This table holds calculated volume per atom, formation energy and band gap for 13 crystals of space group P-3m1. The method is PBEsol, and the program is ABINIT 10.8.3. Mean atomic mass comes straight from the formula, not from the calculations.

| crystal | volume per atom (Å³) | formation energy (eV/atom) | band gap (eV) | mean atomic mass (u) |
|---|---|---|---|---|
| Cs3Bi2Br9 | 38.1 | -1.39 | 2.39 | 109.7 |
| YIn5N6 | 12.9 | -0.19 | 0.40 | 62.3 |
| Hf2AlRu3 | 15.4 | -0.77 | 0.00 | 114.5 |
| YAl5N6 | 9.3 | -1.33 | 0.23 | 25.7 |
| Mg3Sb2 | 25.8 | -0.38 | 0.21 | 63.3 |
| HfTi2C2N | 10.5 | -1.28 | 0.00 | 52.0 |
| BaSr2Hg3 | 31.6 | -0.57 | 0.00 | 152.4 |
| YGa5N6 | 10.2 | -0.39 | 0.52 | 43.5 |
| Sc3Ge2Cl | 20.3 | -1.01 | 0.00 | 52.6 |
| Ta2WC3 | 10.7 | -0.38 | 0.00 | 97.0 |
| HfAl2Ru3 | 14.4 | -0.70 | 0.00 | 89.3 |
| Zr2TiOs3 | 16.2 | -0.56 | 0.00 | 133.5 |
| NbAlWC | 13.7 | -0.31 | 0.00 | 78.9 |

Crystals with a larger volume per atom mostly have a higher mean atomic mass too. Sc3Ge2Cl and Ta2WC3 go against this. Sc3Ge2Cl has the larger volume per atom, 20.3 Å³ to 10.7 Å³, while its mean atomic mass of 52.6 u is lower than the 97.0 u of Ta2WC3. Down one group of the periodic table: YAl5N6 9.3 Å³, YGa5N6 10.2 Å³, YIn5N6 12.9 Å³. The volume per atom goes up at each step.

Measured band gaps are usually larger than those calculated with PBEsol.